Table of ionisation energy and electron affinity for sheets that contain molybdenum

The table lists the ionisation energy and electron affinity of 6 sheets that contain molybdenum, calculated with r2SCAN+rVV10 in VASP 6.6.1. Structural relaxation preceded these calculations and used rev-vdW-DF2.

```
crystal           form  ionisation energy (eV)  electron affinity (eV)
Mo2Te3Se      2 layers                   4.750                    3.80
WMoTe4    single layer                   4.939                    3.73
MoTe2     single layer                   5.039                    3.85
WMoSe4        2 layers                   5.322                    3.94
MoO3          2 layers                   8.835                    6.86
WMoO6         2 layers                   9.200                    7.73
```

Of the crystals listed, WMoO6 has the largest electron affinity, at 7.73 eV, and WMoTe4 the smallest, at 3.73 eV. As a rule, the electron affinity is larger where the ionisation energy is higher, with some exceptions. WMoTe4 has a higher ionisation energy than Mo2Te3Se (4.939 eV against 4.750 eV). Its electron affinity, at 3.73 eV, is nevertheless smaller than the 3.80 eV of Mo2Te3Se. For the 3 crystals that contain tellurium, the mean electron affinity comes to 3.79 eV. For the others it comes to 6.18 eV.